Below are 9 crystals of space group P6/mmm that contain oxygen with their density and volume per atom, as calculated using the unnamed code with PBE. Mean atomic mass in the table comes from the chemical formula, not from the calculations.

| crystal | mean atomic mass (u) | density (g/cm³) | volume per atom (Å³) |
|---|---|---|---|
| BO | 13.40 | 3.11 | 7.16 |
| AlO5 | 17.83 | 3.59 | 8.25 |
| ZrO5 | 28.54 | 4.57 | 10.37 |
| GdO4 | 44.25 | 4.50 | 16.34 |
| BaHf3O2 | 117.47 | 10.90 | 17.89 |
| ZrPb2O5 | 73.20 | 6.71 | 18.11 |
| Ta4O | 147.96 | 11.59 | 21.20 |
| Te3O2 | 82.96 | 5.80 | 23.74 |
| BaTiO3 | 46.64 | 3.13 | 24.77 |

The largest volume per atom in the table belongs to BaTiO3 (24.77 Å³), the smallest to BO (7.16 Å³). Volume per atom and mean atomic mass tend to rise together here, with some exceptions. Compare BaTiO3 with BaHf3O2. The volume per atom of BaTiO3 is larger (24.77 Å³ against 17.89 Å³), yet its mean atomic mass (46.64 u) is lower than that of BaHf3O2 (117.47 u).